Overview of the calculated density and density of states near the Fermi level of crystals of two elements

The density and density of states near the Fermi level of 14 crystals of two elements are listed in the table below. All values were calculated with HSE06 in the unnamed code.

```
crystal  structure  density (g/cm³)  DOS within 0.2 eV of the Fermi level (states/eV per atom)
AuPt2       I4/mmm           20.442                                                       0.86
W2C          P-31m           17.042                                                       0.44
Pt2Si       I4/mmm           15.102                                                       0.20
Hf5Se4        I4/m           10.515                                                       0.31
V3W         P4/mmm           10.179                                                       1.05
Ni5Sn          R32            9.619                                                       0.68
IrSe2       rutile            9.539                                                       0.87
V5Ir          Cmmm            9.483                                                       0.53
V7Ru        I4/mmm            7.344                                                       0.80
Zr3In       I4/mmm            7.163                                                       0.66
LaO2        I4/mmm            7.008                                                       0.32
Ti3Ru         Cmcm            6.534                                                       0.56
Al3Rh2       P-3m1            6.283                                                       0.48
Al5Cu         C2/m            3.538                                                       0.36
```

- The highest density of states near the Fermi level in the table is found for V3W (1.05 states/eV per atom), and the lowest density of states near the Fermi level for Pt2Si (0.20 states/eV per atom).
- For the crystals considered here, density and density of states near the Fermi level vary largely independently of each other.
- The 3 crystals that contain vanadium have a mean density of states near the Fermi level of 0.79 states/eV per atom, compared with 0.52 states/eV per atom for the remaining crystals.